We calculated band gaps for 7 crystals that contain chlorine. The method was LDA and the program was GPAW 26.7.0. The results are collected in the table below. The crystal structures were relaxed beforehand with r2SCAN, a different method from the one used for these values. Unlike the other columns, the mean atomic mass was not computed. It is simply read off from the formula.

```
crystal      structure  band gap (eV)  mean atomic mass (u)
Ag3SCl2           Immm           0.00                  71.1
Cs2ZrPCl         P-6m2           0.00                  84.7
CsRbAgSbCl6      F-43m           1.11                  66.1
CsRbAgBiCl6      F-43m           1.55                  74.8
KCl          rock salt           4.62                  37.3
NaCl         rock salt           4.81                  29.2
LiCl         rock salt           6.07                  21.2
```

The band gap falls steadily along LiCl 6.07 eV, NaCl 4.81 eV, KCl 4.62 eV. Each step replaces one element by the next one down its group. Compare the columns for mean atomic mass and band gap. Where the mean atomic mass is higher, the band gap is mostly smaller. CsRbAgBiCl6 and Ag3SCl2 go against this tendency. CsRbAgBiCl6 has the higher mean atomic mass of the two (74.8 u and 71.1 u), but its band gap of 1.55 eV is larger than that of Ag3SCl2, which is 0.00 eV. Of the crystals in the table, 3 contain caesium. These have a mean band gap of 0.89 eV. The other crystals have a mean of 3.88 eV.